This table covers 15 crystals that contain tungsten. For each, it gives the mean nearest-neighbour distance, density of states near the Fermi level, density and Fermi velocity. We calculated them with PW91 in VASP 6.6.1.

```
crystal    structure  mean nearest-neighbour distance (Å)  DOS within 0.2 eV of the Fermi level (states/eV per atom)  density (g/cm³)  mean Fermi velocity (×10⁵ m/s)
Ta2W          I4/mmm                                 2.80                                                      0.951             17.2                             5.2
Ta3W          P4/mmm                                 2.83                                                      1.098             17.1                             5.5
W2Mo            Fmmm                                 2.75                                                      0.533             15.9                             7.2
CuW           P4/mmm                                 2.63                                                      0.772             14.6                             5.1
NbW             Cmmm                                 2.80                                                      0.641             13.5                             7.3
WMo3          P4/mmm                                 2.74                                                      0.555             12.3                             4.7
WP           WC type                                 2.47                                                      0.399             12.1                             6.5
WP         rock salt                                 2.49                                                      1.121             11.6                             5.0
AlW             Cmmm                                 2.70                                                      0.478             11.3                             7.1
ZrWN2           R-3m                                 2.22                                                      0.474             11.3                             6.0
VWCN             R3m                                 2.07                                                      0.464             10.9                             4.3
WP          wurtzite                                 2.40                                                      0.649             10.8                             4.6
VWN2            P3m1                                 1.91                                                      0.829              9.5                             2.0
WP       zinc blende                                 2.35                                                      1.468              8.9                             3.2
Ti3W          P4/mmm                                 2.75                                                      1.816              8.1                             2.9
```

In most cases, a higher density comes with a higher Fermi velocity. CuW and AlW break the pattern. The density is 14.6 g/cm³ for CuW and 11.3 g/cm³ for AlW. The Fermi velocity is 5.1 ×10⁵ m/s for CuW and 7.1 ×10⁵ m/s for AlW, so that of CuW is lower. In this table, the density of Ta2W is the highest, at 17.2 g/cm³. That of Ti3W is the lowest, at 8.1 g/cm³.